**Band gaps computed for crystals of three elements**

For 14 crystals of three elements I have put together the band gaps below. None of these numbers are measured. They come from r2SCAN+rVV10 calculations run in VASP. Unlike the other columns, the mean atomic mass is simply worked out from the formula and is not a computed result.

\begin{tabular}{lrrr}
\hline
crystal & structure & band gap (eV) & mean atomic mass (u) \\
\hline
CaMgF4 & R-3m & 7.3 & 23.40 \\
Mg2BeS3 & P-3m1 & 2.7 & 25.63 \\
GaAl3N4 & P4/mmm & 3.2 & 25.84 \\
LaYF6 & R-3 & 6.1 & 42.73 \\
Mg2CdS3 & Immm & 2.0 & 42.87 \\
Al2SbP3 & P-3m1 & 0.0 & 44.77 \\
Cs2TlF3 & P-6m2 & 1.2 & 87.87 \\
TlSbO2 & R-3m & 0.0 & 89.53 \\
SrHfBr6 & Fm-3m & 3.3 & 93.19 \\
SrHfBr6 & R-3 & 3.1 & 93.19 \\
In3SbAs4 & I-42m & 0.0 & 95.74 \\
Ge2Sb2Te5 & P-3m1 & 0.3 & 114.09 \\
LaBi2As3 & Cmmm & 0.0 & 130.27 \\
Tl2PtSb2 & Immm & 0.0 & 169.47 \\
\hline
\end{tabular}

There is a tendency for a larger band gap to go with a lower mean atomic mass. It is a tendency, not a strict rule. Compare SrHfBr6 (Fm-3m) with Mg2CdS3: the band gap is 3.3 eV for SrHfBr6 (Fm-3m) and 2.0 eV for Mg2CdS3, so SrHfBr6 (Fm-3m) has the larger band gap. Even so, its mean atomic mass of 93.19 u is higher than the 42.87 u of Mg2CdS3.